## Change in volume per atom and distance to the site's neighbours of point defects in crystals that contain phosphorus

The table lists the change in volume per atom and distance to the site's neighbours of 13 point defects in crystals that contain phosphorus, all calculated with PBEsol in GPAW.

```json
[
  {"crystal": "MoP", "crystal structure": "P6_3/mmc", "defect": "25% C", "change in volume (%)": -7.6, "mean distance to neighbours (Å)": 2.255},
  {"crystal": "KMgP", "crystal structure": "P4/nmm", "defect": "Ba-doped, cell of 24 atoms", "change in volume (%)": 0.4, "mean distance to neighbours (Å)": 3.545},
  {"crystal": "Ga3InP4", "crystal structure": "P-43m", "defect": "6.25% Si", "change in volume (%)": 0.5, "mean distance to neighbours (Å)": 2.424},
  {"crystal": "TaP", "crystal structure": "I4_1md", "defect": "5.56% Nb", "change in volume (%)": 0.1, "mean distance to neighbours (Å)": 2.518},
  {"crystal": "Sc2PCl3", "crystal structure": "P4/mmm", "defect": "16.7% S", "change in volume (%)": 0.3, "mean distance to neighbours (Å)": 2.508},
  {"crystal": "Al3Sb2P", "crystal structure": "Imm2", "defect": "Sn-doped, cell of 30 atoms", "change in volume (%)": 2.4, "mean distance to neighbours (Å)": 2.635},
  {"crystal": "AgPTeS", "crystal structure": "Cc", "defect": "12.5% As", "change in volume (%)": -1.8, "mean distance to neighbours (Å)": 2.359},
  {"crystal": "In3As2P", "crystal structure": "Imm2", "defect": "16.7% Ge", "change in volume (%)": -1.4, "mean distance to neighbours (Å)": 2.480},
  {"crystal": "In2AsP", "crystal structure": "P3m1", "defect": "Ge-doped, cell of 36 atoms", "change in volume (%)": 0.6, "mean distance to neighbours (Å)": 2.593},
  {"crystal": "NbP", "crystal structure": "I4_1md", "defect": "Se-doped, cell of 36 atoms", "change in volume (%)": 0.6, "mean distance to neighbours (Å)": 2.569},
  {"crystal": "LiFeP", "crystal structure": "P4/nmm", "defect": "Cl-doped, cell of 24 atoms", "change in volume (%)": 0.0, "mean distance to neighbours (Å)": 2.167},
  {"crystal": "BP", "crystal structure": "zinc blende", "defect": "S-doped, cell of 32 atoms", "change in volume (%)": -0.3, "mean distance to neighbours (Å)": 1.972},
  {"crystal": "CaZn2P2", "crystal structure": "C2/m", "defect": "25% Si, +1.5% biaxial strain in the (11-20) plane", "change in volume (%)": -0.1, "mean distance to neighbours (Å)": 2.462}
]
```

Of all entries, Sn-doped Al3Sb2P has the largest change in volume per atom, 2.4 %, and MoP with 25% C the smallest, -7.6 %. In most pairs of crystals, the one with the larger change in volume per atom also has the larger distance to the site's neighbours. Compare Ga3InP4 with 6.25% Si and TaP with 5.56% Nb: the change in volume per atom is 0.5 % for Ga3InP4 with 6.25% Si and 0.1 % for TaP with 5.56% Nb, while the distance to the site's neighbours is 2.424 Å and 2.518 Å. Against the tendency, the distance to the site's neighbours of Ga3InP4 with 6.25% Si is smaller.